The density of states near the Fermi level, surface energy and work function given here for 9 films that contain titanium are results of PBEsol calculations run in SIESTA.

| crystal | crystal structure | film | DOS within 0.2 eV of the Fermi level (states/eV per atom) | surface energy (J/m²) | work function (eV) |
|---|---|---|---|---|---|
| TiRuO4(010) | Cmmm | 13.2 Å | 0.5 | 0.8 | 5.59 |
| TiGaSb(100) | Fdd2 | 3.9 Å | 0.7 | 1.3 | 4.37 |
| Ti2CN(11-20) | R-3m | 6.0 Å | 0.6 | 3.6 | 3.42 |
| TiPdSi2(110) | Pmc2_1 | 8.8 Å | 0.6 | 1.3 | 4.47 |
| TiWN2(10-10) | P-3m1 | 7.4 Å | 0.5 | 2.6 | 4.09 |
| YTi2S4I(101) | P4/mmm | 4.1 Å | 0.8 | 0.4 | 4.45 |
| TiNbCu2(110) | P4mm | 4.4 Å | 1.1 | 2.3 | 3.92 |
| TiBeB(11-20) | P-6m2 | 9.8 Å | 0.6 | 3.8 | 4.27 |
| TiNiSi2(001) | Pmmn | 9.7 Å | 0.7 | 1.5 | 3.45 |

Of all entries, TiRuO4(010) has the largest work function (5.59 eV) and Ti2CN(11-20) the smallest work function (3.42 eV). In general, the surface energy is lower where the work function is larger. Compared with TiNiSi2(001), TiBeB(11-20) goes against the tendency. Its work function is larger (4.27 eV against 3.45 eV), but its surface energy is higher (3.8 J/m² against 1.5 J/m²). Ti2CN(11-20) and TiNiSi2(001) have nearly the same work function (3.42 eV and 3.45 eV) but clearly different surface energies (3.6 J/m² and 1.5 J/m²).